The table gives volume per atom and density for 7 crystals of space group P4/mmm that contain tin, calculated with PBEsol in VASP. The mean atomic masses are fixed by the formulas and were not calculated.

```
crystal	volume per atom (Å³)	mean atomic mass (u)	density (g/cm³)
KSnBr5	28.94	79.6	4.6
GeSnH6	8.05	24.7	5.1
Sr2TiSnO6	12.62	43.8	5.8
SnSiO4	9.44	35.1	6.2
MoSnO5	9.23	42.1	7.6
WSnO5	10.01	54.6	9.1
TlSn	27.46	161.5	9.8
```

KSnBr5 has the largest volume per atom in the table, 28.94 Å³. The smallest belongs to GeSnH6, with 8.05 Å³. Where the volume per atom is larger, the mean atomic mass is mostly higher too. KSnBr5 and TlSn go against this tendency. The volume per atom of KSnBr5 is 28.94 Å³ and that of TlSn is 27.46 Å³, but the mean atomic mass of KSnBr5, 79.6 u, is lower than that of TlSn, 161.5 u. Split by whether they contain oxygen, the crystals give mean volumes per atom of 10.32 Å³ for the 4 that do and 21.48 Å³ for the others.